### Computed Fermi velocity and density of states near the Fermi level for crystals of space group P4/mmm

We calculated the Fermi velocity and density of states near the Fermi level of 11 crystals of space group P4/mmm with LDA, running the calculations in Elk. The table gathers the results. Before these calculations, the crystal structures had been relaxed with a different method, r2SCAN. Note the difference in origin: the mean atomic mass follows from the formula, not from the calculations.

\begin{tabular}{lrrr}
\hline
crystal & mean Fermi velocity (×10⁵ m/s) & mean atomic mass (u) & DOS within 0.2 eV of the Fermi level (states/eV per atom) \\
\hline
TiAl2Ni & 3.8 & 40.1 & 0.51 \\
CdPbS2 & 6.1 & 95.9 & 0.16 \\
TaCo2Ir & 3.1 & 122.8 & 0.83 \\
TiAl2Co & 3.1 & 40.2 & 0.76 \\
MgZn2Cu & 11.7 & 54.7 & 0.23 \\
TiTaSi2 & 4.0 & 71.2 & 0.61 \\
AgAu2Sn & 10.0 & 155.1 & 0.28 \\
TiCo2Ir & 3.0 & 89.5 & 1.15 \\
TaNbSi2 & 5.4 & 82.5 & 0.65 \\
HfTaSi2 & 4.7 & 103.9 & 0.55 \\
Zn2CuPd & 8.7 & 75.2 & 0.32 \\
\hline
\end{tabular}

As a rough rule, crystals with a higher Fermi velocity tend to have a lower density of states near the Fermi level. TaNbSi2 and TiAl2Ni run against this tendency. TaNbSi2 has the higher Fermi velocity of the two (5.4 ×10⁵ m/s and 3.8 ×10⁵ m/s), while its density of states near the Fermi level is higher (0.65 states/eV per atom and 0.51 states/eV per atom). Judging by Fermi velocity alone, you might expect the trend to hold for AgAu2Sn and CdPbS2, since AgAu2Sn has the higher Fermi velocity (10.0 ×10⁵ m/s against 6.1 ×10⁵ m/s). It does not hold here either: the density of states near the Fermi level of AgAu2Sn, 0.28 states/eV per atom, is higher than the 0.16 states/eV per atom found for CdPbS2. For Fermi velocity, the table runs from 3.0 ×10⁵ m/s for TiCo2Ir up to 11.7 ×10⁵ m/s for MgZn2Cu. Splitting the table helps here. Crystals that contain cobalt, 3 in all, average 3.1 ×10⁵ m/s in Fermi velocity, and the rest average 6.8 ×10⁵ m/s.